# A table of computed net spin moment per atom, formation energy and band gap for crystals of space group C2/m

We calculated the net spin moment per atom, formation energy and band gap of 11 crystals of space group C2/m with r2SCAN. The runs were done in VASP. The table below collects the results.

```
crystal      net moment per atom (μB)  formation energy (eV/atom)  band gap (eV)
MgVS2                             0.0                      −1.437            1.2
HfTi2TaO8                         0.1                      −3.390            0.0
Na2IrO3                           0.2                      −1.403            0.0
HfTaRu2O8                         0.2                      −2.329            0.0
Zn3CoF8                           0.2                      −2.517            2.0
Sr2ScRuO6                         0.3                      −2.805            0.7
NbV3Se8                           0.3                      −0.801            0.0
MnH4Cl2O2                         0.6                      −1.258            3.0
Al2FeRuO6                         0.7                      −1.273            0.0
Cr5Te8                            1.1                      −0.447            0.0
Mn3CrCo4Ge4                       1.4                      −0.174            0.0
```

The net spin moment per atom reaches its maximum of 1.4 μB for Mn3CrCo4Ge4. Its minimum, 0.0 μB, belongs to MgVS2. Crystals with a higher formation energy tend to have a larger net spin moment per atom. The trend is not strict. An exception appears for MgVS2 and Sr2ScRuO6. Their formation energies are −1.437 eV/atom and −2.805 eV/atom, so the formation energy of MgVS2 is higher. Their net spin moments per atom are 0.0 μB and 0.3 μB, so the net spin moment per atom of MgVS2 is smaller. The comparison of NbV3Se8 with Al2FeRuO6 gives another counterexample. For NbV3Se8, the formation energy is −0.801 eV/atom, and for Al2FeRuO6, it is −1.273 eV/atom. Despite the higher formation energy, NbV3Se8 has a net spin moment per atom of 0.3 μB, which is smaller than the 0.7 μB of Al2FeRuO6. Whether every crystal here can be made is not settled by such calculations. Some of them are known only on paper.